Crystals of space group R3: transverse speed of sound and Young's modulus

This table collects calculated values for 13 crystals of space group R3. The properties shown are transverse speed of sound and Young's modulus, and every value comes from SevenNet-0 calculations in SevenNet 0.13.0.

| crystal | transverse speed of sound (km/s) | Young's modulus (GPa) |
|---|---|---|
| Ga5InSb6 | 1.66 | 38.9 |
| ScFeBiSbO6 | 2.19 | 76.9 |
| Hf2FeNiO6 | 1.90 | 80.0 |
| GaInSn2O6 | 2.63 | 122.8 |
| CaCdSn2O6 | 2.82 | 124.5 |
| V2AlGaO6 | 3.08 | 127.9 |
| Ti2GaCuO6 | 3.18 | 140.2 |
| Y2AlInO6 | 3.34 | 158.9 |
| Ni3SO6 | 3.50 | 177.2 |
| ScAl2RuO6 | 3.78 | 187.3 |
| Mg2SiSnO6 | 4.11 | 202.8 |
| ZrHf3Mo2N6 | 2.93 | 253.5 |
| ZrHf3WMoN6 | 2.88 | 267.4 |

Comparing any two crystals in the table, the one with the higher Young's modulus will usually have the higher transverse speed of sound too. This is a general pattern rather than a rule without exceptions. ZrHf3WMoN6 does not follow this pattern. Its Young's modulus of 267.4 GPa is higher than the 158.9 GPa of Y2AlInO6, yet its transverse speed of sound, 2.88 km/s, is lower than that of Y2AlInO6 (3.34 km/s). Among these crystals, the transverse speed of sound is highest for Mg2SiSnO6, where it reaches 4.11 km/s. It is lowest for Ga5InSb6, at 1.66 km/s.

Calculations of this kind do not tell us whether all of these crystals can actually be made. Some of them exist only on paper.